Maximum gap near the Fermi level and defect formation energy for a set of nitrogen vacancies

The table below lists the maximum gap near the Fermi level and defect formation energy of 8 nitrogen vacancies, calculated with r2SCAN in the unnamed plane-wave code.

```
crystal   crystal structure                                                    defect  max. gap near the Fermi level (eV)  defect formation energy (eV)
Si3Ge3N8               Imm2                 N vacancy (site 4 of 4), cell of 27 atoms                               1.020                         4.705
YSc2InN4                R3m        N vacancy (next to 3 Sc and 3 Y), cell of 31 atoms                               0.561                         4.402
YScInN3                I4mm  N vacancy (next to 1 In, 4 Sc and 1 Y), cell of 29 atoms                               0.908                         3.011
In4As2PN                 Cm                               N vacancy, cell of 31 atoms                               0.395                         0.596
Si5GeN8                R-3m                N vacancy (next to 4 Si), cell of 27 atoms                               1.845                         5.713
Sc5In2N7               C2/m       N vacancy (next to 1 In and 5 Sc), cell of 41 atoms                               0.753                         3.447
Zr3N4                 Fd-3m                               N vacancy, cell of 27 atoms                               0.740                         3.670
Al3InN4                P3m1                 N vacancy (site 3 of 4), cell of 31 atoms                               1.778                         5.979
```

Of all entries, the N vacancy in Al3InN4 has the highest defect formation energy at 5.979 eV, while the N vacancy in In4As2PN has the lowest at 0.596 eV. Where maximum gap near the Fermi level is larger, defect formation energy is usually higher too. Compare the N vacancy in YScInN3 with the N vacancy in YSc2InN4. The maximum gap near the Fermi level of the N vacancy in YScInN3 is larger (0.908 eV against 0.561 eV), yet its defect formation energy (3.011 eV) is lower than that of the N vacancy in YSc2InN4 (4.402 eV). Energies are for neutral defects, with the pure elements as the source and sink of atoms.